Results for films that contain magnesium: density of states near the Fermi level, surface energy and mean nearest-neighbour distance

The table covers 13 films that contain magnesium. Its columns give the density of states near the Fermi level, surface energy and mean nearest-neighbour distance. Every value comes from a calculation with PBEsol in GPAW.

```
crystal          crystal structure    film  DOS within 0.2 eV of the Fermi level (states/eV per atom)  surface energy (J/m²)  mean nearest-neighbour distance (Å)
Ba2Mg(101)                  I4/mcm   5.6 Å                                                        1.8                   0.37                                 3.50
BaMg2Pb2(100)               P4/nmm   9.9 Å                                                        0.4                   0.64                                 3.05
MgBi(11-20)                WC type   9.1 Å                                                        0.3                   0.31                                 3.01
Li5Mg(10-10)                 P-62m   4.6 Å                                                        0.6                   0.52                                 2.98
BaMgGe(100)                 P4/nmm   6.9 Å                                                        0.5                   0.86                                 2.94
MgSc2Al(110)               Heusler   7.3 Å                                                        0.9                   1.37                                 2.93
MgAu(110)                CsCl type  16.1 Å                                                        0.3                   0.96                                 2.81
MgTi(110)                CsCl type  14.1 Å                                                        1.4                   1.17                                 2.77
Li2Mg3Au(10-10)              P-3m1  12.0 Å                                                        0.4                   0.90                                 2.77
BaMg2Ge2(100)               I4/mmm   4.6 Å                                                        0.3                   0.82                                 2.73
MgGeSb2(11-20)                P3m1   6.6 Å                                                        0.7                   0.33                                 2.65
MgAl2Cu(001)                  Cmcm   7.0 Å                                                        0.4                   1.56                                 2.48
MgCu2O3(010)                  Pmmn  14.0 Å                                                        0.5                   1.42                                 1.96
```

MgAu(110) and MgTi(110) have nearly the same mean nearest-neighbour distance, 2.81 Å and 2.77 Å. Their density of states near the Fermi level differs clearly, 0.3 states/eV per atom against 1.4 states/eV per atom. Knowing the mean nearest-neighbour distance of a crystal in this table says little about its density of states near the Fermi level.